## Calculated maximum atomic spin moment, change in volume per atom, distance to the site's neighbours and substitution energy for molybdenum-doped crystals that contain oxygen

What follows is a table of 6 molybdenum-doped crystals that contain oxygen. The maximum atomic spin moment, change in volume per atom, distance to the site's neighbours and substitution energy in it were calculated at the r2SCAN+rVV10 level with the unnamed code.

```json
[
  {"crystal": "TiO2", "crystal structure": "rutile", "defect": "Mo-doped, cell of 48 atoms", "max. spin moment of an atom (μB)": 1.060, "change in volume (%)": 0.655, "mean distance to neighbours (Å)": 1.999, "substitution energy (eV)": 4.17},
  {"crystal": "VO2", "crystal structure": "P4_2/mnm", "defect": "Mo-doped, cell of 24 atoms", "max. spin moment of an atom (μB)": 1.201, "change in volume (%)": 2.785, "mean distance to neighbours (Å)": 1.926, "substitution energy (eV)": 1.43},
  {"crystal": "In2O3", "crystal structure": "R-3c", "defect": "Mo-doped, cell of 40 atoms", "max. spin moment of an atom (μB)": 1.646, "change in volume (%)": -0.312, "mean distance to neighbours (Å)": 2.129, "substitution energy (eV)": 0.75},
  {"crystal": "LaAlO3", "crystal structure": "R-3c", "defect": "Mo-doped, cell of 40 atoms", "max. spin moment of an atom (μB)": 1.709, "change in volume (%)": 3.028, "mean distance to neighbours (Å)": 2.047, "substitution energy (eV)": 4.99},
  {"crystal": "Bi2SeO2", "crystal structure": "I4/mmm", "defect": "Mo-doped, cell of 25 atoms", "max. spin moment of an atom (μB)": 1.719, "change in volume (%)": -0.383, "mean distance to neighbours (Å)": 2.125, "substitution energy (eV)": 0.83},
  {"crystal": "Cu2O", "crystal structure": "Pn-3m", "defect": "Mo-doped, cell of 48 atoms", "max. spin moment of an atom (μB)": 2.332, "change in volume (%)": 1.300, "mean distance to neighbours (Å)": 2.087, "substitution energy (eV)": 1.83}
]
```

- In this set, Mo-doped LaAlO3 has the highest substitution energy, 4.99 eV, and Mo-doped In2O3 the lowest, 0.75 eV.
- Substitution energy and change in volume per atom broadly move in the same direction in this set: a higher substitution energy tends to come with a larger change in volume per atom.
- Compare Mo-doped TiO2 with Mo-doped VO2. Although Mo-doped TiO2 has the higher substitution energy, 4.17 eV against 1.43 eV, its change in volume per atom of 0.655 % is smaller than that of Mo-doped VO2, 2.785 %.

These are neutral defects, with energies given for exchange of atoms with the pure elements.